## Table of elastic constant C33, minimum optical phonon frequency and volume per atom for crystals of three elements

For 8 crystals of three elements, the table gives the elastic constant C33, minimum optical phonon frequency and volume per atom as calculated with PET-OMAD-S in UPET 0.3.1.

<table>
<tr><th>crystal</th><th>structure</th><th>C33 (GPa)</th><th>min. optical phonon at Γ (cm⁻¹)</th><th>volume per atom (Å³)</th></tr>
<tr><td>Hf3Si5C8</td><td>P-4</td><td>226</td><td>84</td><td>12.229</td></tr>
<tr><td>Ga3SbP2</td><td>I-4m2</td><td>100</td><td>64</td><td>22.639</td></tr>
<tr><td>ZnCdSe2</td><td>P3m1</td><td>103</td><td>41</td><td>25.191</td></tr>
<tr><td>Ti3Si5C8</td><td>P-4</td><td>267</td><td>168</td><td>11.349</td></tr>
<tr><td>ScNi2Si2</td><td>I4/mmm</td><td>224</td><td>165</td><td>13.555</td></tr>
<tr><td>Ti2TaW3</td><td>P3m1</td><td>272</td><td>113</td><td>15.986</td></tr>
<tr><td>Zn2TeSe</td><td>P3m1</td><td>107</td><td>44</td><td>25.176</td></tr>
<tr><td>Li6AsP</td><td>P4/mmm</td><td>51</td><td>75</td><td>14.330</td></tr>
</table>

In most cases, a crystal with a higher minimum optical phonon frequency also has a higher elastic constant C33. The tendency does not hold for Li6AsP and ZnCdSe2: Li6AsP has the higher minimum optical phonon frequency, 75 cm⁻¹ against 41 cm⁻¹, but a lower elastic constant C33, 51 GPa against 103 GPa. The 3 crystals that contain silicon have a mean elastic constant C33 of 239 GPa. For the others, the mean is 127 GPa.